## The density, volume per atom and formation energy of crystals of space group Cm, as calculated

All values in the table come from PBE calculations in CP2K, and they cover the density, volume per atom and formation energy of 19 crystals of space group Cm.

\begin{tabular}{lrrr}
\hline
crystal & density (g/cm³) & volume per atom (Å³) & formation energy (eV/atom) \\
\hline
NiCu2Ir & 12.469 & 12.58 & 0.0968 \\
Hf5P3CN & 10.653 & 15.76 & -1.2342 \\
In5Ag4Sn3 & 7.883 & 23.90 & -0.0110 \\
AlB3Bi2As2 & 6.606 & 19.71 & 0.4569 \\
TiMoSnTe6 & 6.368 & 29.79 & -0.2895 \\
CdSnTeSe & 6.115 & 29.71 & -0.3639 \\
NbAsI & 6.110 & 26.70 & -0.2392 \\
Si2Ge2PbC & 5.790 & 20.11 & 0.3495 \\
ZnSnO2 & 5.272 & 17.01 & -1.2142 \\
Ti5Nb & 5.221 & 17.61 & 0.0447 \\
In4SbAs2P & 5.148 & 30.72 & -0.1959 \\
AlGa3In2As6 & 4.899 & 25.86 & -0.3215 \\
Ga4In2As3P3 & 4.719 & 24.23 & -0.3285 \\
Al3Ga2As3N2 & 4.443 & 17.68 & -0.4453 \\
Al3Ga2Sb3As2 & 4.421 & 27.63 & -0.2595 \\
NaLuC4 & 4.373 & 15.57 & 0.1940 \\
Si7GeSn2C2 & 3.768 & 19.49 & 0.4548 \\
Al3Ga2As3P2 & 3.725 & 22.61 & -0.4932 \\
Al6SbAs3P2 & 3.331 & 23.69 & -0.4746 \\
\hline
\end{tabular}

In terms of formation energy, the range runs from -1.2342 eV/atom for Hf5P3CN up to 0.4569 eV/atom for AlB3Bi2As2. As far as this table goes, knowing the density tells you little about the formation energy. The 5 crystals that contain phosphorus have a mean formation energy of -0.5453 eV/atom, and the others one of -0.1105 eV/atom.

Calculations of this kind don't show whether all of these crystals can actually be made, and some of them exist only on paper.